**A comparison of Fermi velocity and maximum atomic spin moment in crystals that contain carbon**

Calculations with r2SCAN in VASP 6.6.1 provided the Fermi velocity and maximum atomic spin moment of 9 crystals that contain carbon, which are presented in the following table. The calculations were performed on structures that had been relaxed with PBE beforehand. It should be added that the mean atomic mass follows from the formula alone and is not an outcome of the calculations.

```
crystal          mean Fermi velocity (×10⁵ m/s)  mean atomic mass (u)  max. spin moment of an atom (μB)
ZrCrCN (R3m)                               4.08                    42                               2.7
HfCrCN (P4/mmm)                            5.96                    64                               2.7
NbCrCN (R3m)                               5.55                    43                               2.4
NbCrC2 (R-3m)                              4.72                    42                               2.4
CrMoC2 (R-3m)                              3.86                    43                               2.3
VSnPbC (P3m1)                              3.50                    97                               2.1
VInSnC (P3m1)                              4.12                    74                               1.7
TiSiSnC (Pmm2)                             3.78                    52                               1.1
NbVC2 (P-6m2)                              3.44                    42                               0.9
```

Although VSnPbC and NbVC2 are close in Fermi velocity, at 3.50 ×10⁵ m/s and 3.44 ×10⁵ m/s, their maximum atomic spin moment differs markedly, being 2.1 μB and 0.9 μB respectively. The data suggest a general tendency: where the Fermi velocity is higher, the maximum atomic spin moment is usually larger too. One departure from the trend concerns NbCrCN and ZrCrCN. With 5.55 ×10⁵ m/s against 4.08 ×10⁵ m/s, NbCrCN has the higher Fermi velocity, but its maximum atomic spin moment (2.4 μB) is smaller than that of ZrCrCN (2.7 μB). Taking separately the 5 crystals that contain chromium, one finds a mean maximum atomic spin moment of 2.5 μB for them and of 1.4 μB for the rest.